Crystals that contain oxygen: band gaps

Listed: band gaps of 13 crystals that contain oxygen, computed with optB88-vdW in CP2K 2026.2. A separate PBE relaxation preceded these calculations. Mean atomic masses are taken from the formulas, not from the calculations.

```
crystal,structure,band gap (eV),mean atomic mass (u)
Sr6SnPbO2,Fm-3m,0.0,88
BaTaO3,cubic perovskite,0.0,73
ZrTi2Pb3O9,Pmm2,2.2,64
ZrHfO4,P-4m2,4.2,56
ZrHfO4,I-4m2,4.1,56
TiWO4,P2_1/c,0.0,49
YAgO3,P6_3cm,0.0,49
NaAgO,I4/mmm,1.2,49
HfTiO4,P2_1/m,3.2,48
ZrTiSn2O6,Pmm2,1.7,47
HfNbGe2O8,P-4m2,0.0,45
Li2TaNbO6,R-3,2.8,38
SO3,R-3c,1.4,20
```

A mean band gap of 3.0 eV is found for the 4 crystals that contain zirconium, against 1.0 eV for the rest. No consistent trend links the band gap to the mean atomic mass across these crystals.